The longitudinal speed of sound, transverse speed of sound and mean nearest-neighbour distance in this table came from SevenNet-l3i5 calculations run in SevenNet 0.13.0, one for each of the 15 crystals that contain oxygen.

```
crystal             longitudinal speed of sound (km/s)  transverse speed of sound (km/s)  mean nearest-neighbour distance (Å)
Ba3Zr2HfO9 (P-3m1)                               6.405                              3.70                                2.288
Zn3CdO4 (P-43m)                                  5.315                              2.30                                2.041
In2SiGeO7 (Cm)                                   6.214                              3.12                                1.774
KLiTa2O6 (Cmmm)                                  6.368                              3.87                                2.141
ScAlSiO (R-3m)                                   6.386                              3.09                                2.124
AsNO (I2_12_12_1)                                4.487                              2.63                                1.767
Ba6SiGeO10 (I-42m)                               4.482                              2.45                                2.165
Hf3WO8 (Immm)                                    5.584                              2.70                                2.087
CuO (P4_2/mmc)                                   5.343                              1.94                                1.955
Mg2TiGeO6 (C2/m)                                 7.061                              3.43                                1.962
TaRuPb2O6 (Fm-3m)                                5.216                              2.66                                2.178
ScAl3O6 (R3)                                     9.584                              5.35                                1.901
AlGaI6O18 (P3)                                   3.171                              1.82                                1.846
Ca6SiSnO2 (Fm-3m)                                5.857                              3.34                                2.591
SiGe2SnO8 (P2)                                   7.840                              4.34                                1.861
```

Of all the crystals, ScAl3O6 had the highest longitudinal speed of sound, 9.584 km/s, and AlGaI6O18 had the lowest longitudinal speed of sound, 3.171 km/s. We saw transverse speed of sound follow longitudinal speed of sound in the main, so that a higher longitudinal speed of sound usually went with a higher transverse speed of sound. Take CuO and AsNO. CuO had a higher longitudinal speed of sound (5.343 km/s vs. 4.487 km/s) but a lower transverse speed of sound (1.94 km/s vs. 2.63 km/s), which went against the trend.